## Films that contain silver: electron affinity and surface energy

We calculated the electron affinity and surface energy of 9 films that contain silver with r2SCAN, using the unnamed plane-wave code. The results are shown in the table below.

<table>
<tr><th>crystal</th><th>crystal structure</th><th>film</th><th>electron affinity (eV)</th><th>surface energy (J/m²)</th></tr>
<tr><td>ZnGaAgSe3(010)</td><td>Cm</td><td>6.0 Å</td><td>3.952</td><td>0.4</td></tr>
<tr><td>InCdAgSe3(010)</td><td>Cm</td><td>4.3 Å</td><td>3.880</td><td>0.3</td></tr>
<tr><td>Ag2GeO3(100)</td><td>Pmmn</td><td>9.1 Å</td><td>5.325</td><td>0.7</td></tr>
<tr><td>Ag2HgGeSe4(100)</td><td>I-42m</td><td>5.9 Å</td><td>4.486</td><td>0.4</td></tr>
<tr><td>TlAgSe(010)</td><td>Pnma</td><td>9.2 Å</td><td>3.429</td><td>0.3</td></tr>
<tr><td>BeAg2SnSe4(100)</td><td>I-4</td><td>5.9 Å</td><td>5.297</td><td>0.6</td></tr>
<tr><td>Ag2O3(010)</td><td>Fdd2</td><td>9.7 Å</td><td>6.451</td><td>1.2</td></tr>
<tr><td>TaAgS3(110)</td><td>Cmcm</td><td>6.5 Å</td><td>5.029</td><td>0.8</td></tr>
<tr><td>Ag3PSe4(100)</td><td>Pmn2_1</td><td>7.8 Å</td><td>3.883</td><td>0.3</td></tr>
</table>

Of all the crystals in the table, Ag2O3(010) has the largest electron affinity, at 6.451 eV, and TlAgSe(010) has the smallest electron affinity, at 3.429 eV. The electron affinity and the surface energy tend to go together here. In most cases, a crystal whose electron affinity is larger also has a surface energy that is higher, although there can be exceptions. We can see an exception when we compare Ag2GeO3(100) with TaAgS3(110). Ag2GeO3(100) has the larger electron affinity (5.325 eV against 5.029 eV), and yet its surface energy of 0.7 J/m² is lower than the 0.8 J/m² of TaAgS3(110). It helps to compare groups. Among the 6 crystals that contain selenium, the electron affinity averages 4.154 eV, whereas the remaining crystals average 5.602 eV.